Crystals of four elements: calculated elastic constant C44, formation energy and elastic constant C13

Table 1 gives calculated values of elastic constant C44, formation energy and elastic constant C13 for 17 crystals of four elements. The calculations used PBEsol and were run in the unnamed plane-wave code. The mean atomic mass is included for reference. It is obtained from the formula rather than computed.

```json
[
  {"crystal": "ZrHf2C2N", "structure": "P3m1", "C44 (GPa)": 206, "mean atomic mass (u)": 81.0, "formation energy (eV/atom)": -1.34, "C13 (GPa)": 133.7},
  {"crystal": "Zr2TiTaN4", "structure": "P4/mmm", "C44 (GPa)": 132, "mean atomic mass (u)": 58.4, "formation energy (eV/atom)": -1.68, "C13 (GPa)": 131.6},
  {"crystal": "VMo2SiC4", "structure": "P3m1", "C44 (GPa)": 75, "mean atomic mass (u)": 39.9, "formation energy (eV/atom)": 0.28, "C13 (GPa)": 165.3},
  {"crystal": "Al2Ga2Sb3As", "structure": "R3m", "C44 (GPa)": 28, "mean atomic mass (u)": 79.2, "formation energy (eV/atom)": -0.16, "C13 (GPa)": 29.0},
  {"crystal": "SrCaRu2O6", "structure": "P4/mmm", "C44 (GPa)": 55, "mean atomic mass (u)": 42.6, "formation energy (eV/atom)": -1.80, "C13 (GPa)": 112.5},
  {"crystal": "TaMoCS", "structure": "P3m1", "C44 (GPa)": 213, "mean atomic mass (u)": 80.2, "formation energy (eV/atom)": -0.48, "C13 (GPa)": 162.3},
  {"crystal": "Li4InAg2Bi", "structure": "R3m", "C44 (GPa)": 19, "mean atomic mass (u)": 70.9, "formation energy (eV/atom)": -0.34, "C13 (GPa)": 21.7},
  {"crystal": "BeCdHgSe3", "structure": "P3m1", "C44 (GPa)": 16, "mean atomic mass (u)": 93.2, "formation energy (eV/atom)": -0.42, "C13 (GPa)": 42.5},
  {"crystal": "NiPd2RuGe2", "structure": "P-4m2", "C44 (GPa)": 37, "mean atomic mass (u)": 86.3, "formation energy (eV/atom)": -0.33, "C13 (GPa)": 162.4},
  {"crystal": "ZrNbV2N4", "structure": "P4/mmm", "C44 (GPa)": 107, "mean atomic mass (u)": 42.8, "formation energy (eV/atom)": -1.26, "C13 (GPa)": 108.7},
  {"crystal": "Y2Sc5GaN8", "structure": "P4/mmm", "C44 (GPa)": 140, "mean atomic mass (u)": 36.5, "formation energy (eV/atom)": -1.68, "C13 (GPa)": 115.5},
  {"crystal": "Y2Sc5InN8", "structure": "P4/mmm", "C44 (GPa)": 138, "mean atomic mass (u)": 39.3, "formation energy (eV/atom)": -1.66, "C13 (GPa)": 111.1},
  {"crystal": "Al5RhWMo", "structure": "P4/mmm", "C44 (GPa)": 93, "mean atomic mass (u)": 64.7, "formation energy (eV/atom)": -0.16, "C13 (GPa)": 121.9},
  {"crystal": "Al4GeSb2Se", "structure": "I-42m", "C44 (GPa)": 38, "mean atomic mass (u)": 62.9, "formation energy (eV/atom)": -0.19, "C13 (GPa)": 42.0},
  {"crystal": "MnInAsSe", "structure": "R3m", "C44 (GPa)": 15, "mean atomic mass (u)": 80.9, "formation energy (eV/atom)": -0.16, "C13 (GPa)": 34.8},
  {"crystal": "AlGa3P2N2", "structure": "P3m1", "C44 (GPa)": 50, "mean atomic mass (u)": 40.8, "formation energy (eV/atom)": -0.31, "C13 (GPa)": 61.6},
  {"crystal": "VW3CN3", "structure": "P3m1", "C44 (GPa)": 171, "mean atomic mass (u)": 82.1, "formation energy (eV/atom)": -0.50, "C13 (GPa)": 234.2}
]
```

Of the crystals listed, VW3CN3 has the highest elastic constant C13, at 234.2 GPa. The lowest elastic constant C13 belongs to Li4InAg2Bi, at 21.7 GPa. In most cases, a higher elastic constant C44 goes with a higher elastic constant C13. A counterexample is found in Y2Sc5InN8 and NiPd2RuGe2. With 138 GPa against 37 GPa, Y2Sc5InN8 has the higher elastic constant C44. With 111.1 GPa against 162.4 GPa, its elastic constant C13 is still lower than that of NiPd2RuGe2. The tendency also fails for Y2Sc5GaN8 and VMo2SiC4. Of the two, Y2Sc5GaN8 has the higher elastic constant C44, at 140 GPa, while VMo2SiC4 has 75 GPa. The elastic constant C13 of Y2Sc5GaN8, at 115.5 GPa, is lower than that of VMo2SiC4, at 165.3 GPa.